For 9 crystals of four elements, the table gives the band gap and effective electron mass as calculated with r2SCAN in the unnamed code.

| crystal | band gap (eV) | electron mass (mₑ) |
|---|---|---|
| TaPb2BiO6 (Pmm2) | 1.752 | 0.57 |
| Mg2ZnHgS4 (I-42m) | 2.186 | 0.22 |
| LuCuSeS (I4_1md) | 1.259 | 0.92 |
| MoGeH2O6 (R-3) | 1.796 | 1.31 |
| BaTiAg2S4 (I222) | 0.588 | 0.72 |
| RbMg2AsSe (I-4m2) | 1.000 | 0.18 |
| Si2GeCO8 (C2) | 5.528 | 0.59 |
| LiHf2BiO6 (P4/mmm) | 2.447 | 0.47 |
| Li2TaNbSe6 (R3) | 0.902 | 0.53 |

Of all entries, MoGeH2O6 has the largest effective electron mass (1.31 mₑ) and RbMg2AsSe the smallest effective electron mass (0.18 mₑ). In this table, band gap and effective electron mass show no clear relation.